Calculated elastic constant C12, birefringence and elastic constant C13 of crystals of three elements

The following values of elastic constant C12, birefringence and elastic constant C13 for 15 crystals of three elements are calculated, not measured. The calculations used PBEsol as implemented in the unnamed code.

| crystal | structure | C12 (GPa) | birefringence, extraordinary less ordinary index | C13 (GPa) |
|---|---|---|---|---|
| AlGaS5 | I-4 | -15.3 | -0.665 | 14.6 |
| Pb2ClF3 | R3m | 34.1 | 0.021 | 29.8 |
| ThNa2F6 | P-62m | 42.2 | 0.055 | 32.1 |
| SrCaO2 | P4/mmm | 64.8 | 0.001 | 53.2 |
| SrPb2F6 | P-3m1 | 56.3 | -0.020 | 58.6 |
| LiBS2 | I-42d | 32.5 | 0.007 | 59.8 |
| SiSnC2 | P3m1 | 93.0 | 0.149 | 61.7 |
| CaPbO3 | R-3 | 108.8 | -0.193 | 71.4 |
| ScAl3O6 | R-3 | 128.1 | -0.127 | 74.9 |
| ScGaO3 | R-3c | 158.3 | -0.132 | 93.9 |
| ZnSiO3 | R-3 | 163.1 | 0.030 | 97.0 |
| ScGa5N6 | P3m1 | 119.5 | 0.000 | 100.2 |
| AlInO3 | R32 | 170.1 | -0.077 | 121.0 |
| Si4SnC5 | I-4 | 94.0 | 0.014 | 129.8 |
| BeGeN2 | I-42d | 140.6 | 0.018 | 139.5 |

In terms of birefringence, SiSnC2 comes top with 0.149 and AlGaS5 bottom with -0.665. No clear trend links the elastic constant C12 to the birefringence among these crystals. The 3 crystals that contain aluminium have a mean birefringence of -0.290. For the remainder the mean is -0.004.